### The work function, density of states near the Fermi level and surface energy of films that contain platinum

We report the calculated work function, density of states near the Fermi level and surface energy of 12 films that contain platinum. All values come from PBEsol runs in VASP.

| crystal | crystal structure | film | work function (eV) | DOS within 0.2 eV of the Fermi level (states/eV per atom) | surface energy (J/m²) |
|---|---|---|---|---|---|
| PdPtSiGe(100) | Pmn2_1 | 7.2 Å | 4.769 | 0.392 | 1.53 |
| PdPt(11-20) | R-3m | 9.6 Å | 5.122 | 1.921 | 2.19 |
| Fe3NiPdPt(010) | Amm2 | 7.4 Å | 4.810 | 0.919 | 2.45 |
| PtTeSe(010) | Cm | 3.9 Å | 4.542 | 0.362 | 0.58 |
| Al2Pt(110) | antifluorite | 6.3 Å | 4.631 | 0.537 | 1.55 |
| Al2NiCuPt(11-20) | P3m1 | 8.1 Å | 4.736 | 0.534 | 1.68 |
| PdPtBiSb(11-20) | P3m1 | 6.3 Å | 4.583 | 0.492 | 0.89 |
| PdPt5Ge3(010) | Amm2 | 11.8 Å | 5.175 | 0.308 | 1.57 |
| GdPt3(111) | Cu3Au type | 9.4 Å | 4.291 | 0.923 | 1.74 |
| PtIr3(0001) | P6_3/mmc | 6.7 Å | 5.707 | 1.611 | 2.19 |
| PtRh(11-20) | R-3m | 5.4 Å | 5.194 | 2.012 | 2.58 |
| Fe2Ni3Pt(110) | P4/mmm | 5.4 Å | 4.975 | 1.269 | 2.47 |

PtRh(11-20) has the highest density of states near the Fermi level in the table at 2.012 states/eV per atom, while PdPt5Ge3(010) has the lowest at 0.308 states/eV per atom. Crystals with a higher surface energy tend to have a higher density of states near the Fermi level as well. Compared with PdPtBiSb(11-20), PdPt5Ge3(010) has a higher surface energy, 1.57 J/m² against 0.89 J/m², and nevertheless a lower density of states near the Fermi level, 0.308 states/eV per atom against 0.492 states/eV per atom.